Screening results: defect formation energy, maximum shift of a host atom and outward shift of the neighbours for silicon vacancies in crystals that contain carbon

This table brings together the defect formation energy, maximum shift of a host atom and outward shift of the neighbours of 7 silicon vacancies in crystals that contain carbon. The numbers come from calculations with MACE-MPA-0 in MACE.

| crystal | crystal structure | defect | defect formation energy (eV) | max. shift of a host atom (Å) | mean outward shift of neighbours (Å) |
|---|---|---|---|---|---|
| Si4GeC3 | P-43m | Si vacancy, cell of 31 atoms | 0.7 | 1.712 | −0.42 |
| Si4C | C2/m | Si vacancy (site 2 of 4), cell of 29 atoms | 0.5 | 0.715 | −0.40 |
| SiC | P6_3mc | Si vacancy (site 1 of 2), cell of 31 atoms | 5.7 | 0.186 | 0.16 |
| VSi3C4 | P3m1 | Si vacancy (site 2 of 3), cell of 31 atoms | 5.7 | 0.436 | 0.24 |
| Si3GeC2 | Pmm2 | Si vacancy (site 3 of 4), cell of 23 atoms | 0.7 | 0.332 | 0.24 |
| SiSnC2 | P-4m2 | Si vacancy, cell of 31 atoms | 4.7 | 0.316 | 0.32 |
| Si5C3 | Cm | Si vacancy (next to 4 C), cell of 31 atoms | 3.4 | 0.499 | 0.34 |

Sorting the table by maximum shift of a host atom shows that the defect formation energy mostly goes the other way, so a larger maximum shift of a host atom tends to go with a lower defect formation energy. Compare the Si vacancy in VSi3C4 with the Si vacancy in SiSnC2: the maximum shift of a host atom is larger for the Si vacancy in VSi3C4 (0.436 Å against 0.316 Å), while the defect formation energy is higher (5.7 eV against 4.7 eV). The largest maximum shift of a host atom belongs to the Si vacancy in Si4GeC3 and the smallest maximum shift of a host atom to the Si vacancy in SiC, with 1.712 Å and 0.186 Å respectively.